### Table of electron affinity, band gap and ionisation energy for films with (100) faces

This entry collects 10 films with (100) faces. For each one I list the electron affinity, band gap and ionisation energy, calculated in VASP 6.6.1 at the PBE+D3 level. The crystal structures had been relaxed with PBE before these calculations.

```
crystal	crystal structure	film	electron affinity (eV)	band gap (eV)	ionisation energy (eV)
SiO2(100)	P4_12_12	7.6 Å	2.6	5.457	8.0
Mg2SnO4(100)	Pbam	7.8 Å	4.9	1.679	6.5
SrI2(100)	Pnma	6.3 Å	2.4	3.986	6.4
Na4AgCl5(100)	Immm	8.0 Å	3.1	2.528	5.6
AlGa2P3(100)	Imm2	11.7 Å	4.2	1.247	5.5
Al2AsP(100)	P-4m2	6.0 Å	5.1	0.368	5.5
GaCuS2(100)	Pmn2_1	5.7 Å	4.3	1.004	5.3
Al2InAs2P(100)	Imm2	8.2 Å	4.1	1.238	5.3
Si2PbC3(100)	Imm2	9.8 Å	4.8	0.195	5.0
AlGaInAs3(100)	Imm2	8.3 Å	3.9	1.041	5.0
```

The ionisation energy and the band gap tend to rise together in this table, although a few rows break the pattern. One exception is Al2AsP(100): its ionisation energy is higher than that of Al2InAs2P(100) (5.5 eV against 5.3 eV), yet its band gap is smaller (0.368 eV against 1.238 eV). Mean band gap: 0.974 eV over the 4 crystals that contain aluminium, 2.475 eV over all others.